# Computed surface energy, work function and mean nearest-neighbour distance for a set of films with (101) faces

GPAW 26.7.0 calculations at the r2SCAN level supplied the surface energy, work function and mean nearest-neighbour distance of the 6 films with (101) faces collected here.

| crystal | crystal structure | film | surface energy (J/m²) | work function (eV) | mean nearest-neighbour distance (Å) |
|---|---|---|---|---|---|
| BaRh2As2(101) | I4/mmm | 3.8 Å | 0.963 | 4.308 | 2.562 |
| BaCu2As2(101) | I4/mmm | 7.9 Å | 0.609 | 4.375 | 2.566 |
| Hf2Ge(101) | I4/mcm | 10.2 Å | 2.125 | 3.508 | 2.755 |
| TiAl(101) | P4/mmm | 9.2 Å | 1.859 | 4.365 | 2.773 |
| BaIr2B2(101) | I4/mmm | 3.7 Å | 1.468 | 4.276 | 2.274 |
| PtS(101) | P4_2/mmc | 6.0 Å | 0.889 | 5.779 | 2.277 |

At the top stands PtS(101), whose work function of 5.779 eV is the largest in the table. At the other end lies Hf2Ge(101), at 3.508 eV. Sorting the table by surface energy reveals a broad trend: crystals with a higher surface energy mostly have a smaller work function. TiAl(101) and BaRh2As2(101) do not fit the pattern. The surface energy of TiAl(101), 1.859 J/m², is higher than that of BaRh2As2(101), 0.963 J/m², but its work function is larger: 4.365 eV versus 4.308 eV.